# A table of computed density and volume per atom for crystals of space group P-6m2

Using SevenNet-0 in SevenNet, we computed the density and volume per atom of 12 crystals of space group P-6m2. The table summarizes these results.

| crystal | density (g/cm³) | volume per atom (Å³) |
|---|---|---|
| TaNbCo6 | 10.816 | 12.041 |
| NaAuHg | 10.033 | 23.201 |
| Ti4TeS3 | 5.275 | 16.340 |
| Ta3V2N5 | 11.636 | 10.200 |
| LiNbS2 | 4.243 | 16.042 |
| InCo4Bi | 10.573 | 14.646 |
| Au2PtIr | 19.838 | 16.348 |
| YSc2AlO6 | 3.992 | 12.553 |
| Li2TaNbP2F2 | 5.908 | 13.620 |
| LaAgO2 | 6.225 | 18.591 |
| CuScO2 | 4.580 | 12.736 |
| TaNbCo4 | 11.053 | 12.759 |

- NaAuHg has the largest volume per atom in the table, at 23.201 Å³. Ta3V2N5 has the smallest, at 10.200 Å³.
- The table gives no clear link between the density and the volume per atom.
- We obtain density as mean atomic mass over volume per atom. A factor of 1.6605 converts u/Å³ to g/cm³.
- For the 4 crystals that contain tantalum, the volume per atom averages 12.155 Å³. For the others, it averages 16.307 Å³.